Calculations with PW91 in FLEUR provide the band gaps of the 14 crystals that contain oxygen compiled below. The crystal structures had been relaxed beforehand with r2SCAN. The mean atomic mass is not a result of the calculations but follows directly from the chemical formula.

```
crystal           structure  band gap (eV)  mean atomic mass (u)
ZrTiO4                 Pmmm           1.92                    34
Ba2TiTaO6            P4/mmm           0.00                    60
ScTaSn2O6             Fm-3m           1.89                    56
NaLaHf2O6             Fm-3m           2.74                    61
NaLaSn2O6             Fm-3m           1.69                    50
SnO2               fluorite           0.21                    50
NaLaTi2O6             Fm-3m           1.83                    35
NaCo2CuO4              C2/m           0.59                    34
BaO               rock salt           2.11                    77
TiGeO4              P-42_1m           1.52                    31
NbO2                 rutile           0.00                    42
SrZrO3     cubic perovskite           3.36                    45
BaSn2PbO6            P4/mmm           1.13                    68
CaSnO3                  R-3           3.16                    41
```

The table reveals no consistent connection between mean atomic mass and band gap.

The calculations say nothing about whether all of these crystals can be made, and some of them exist only on paper.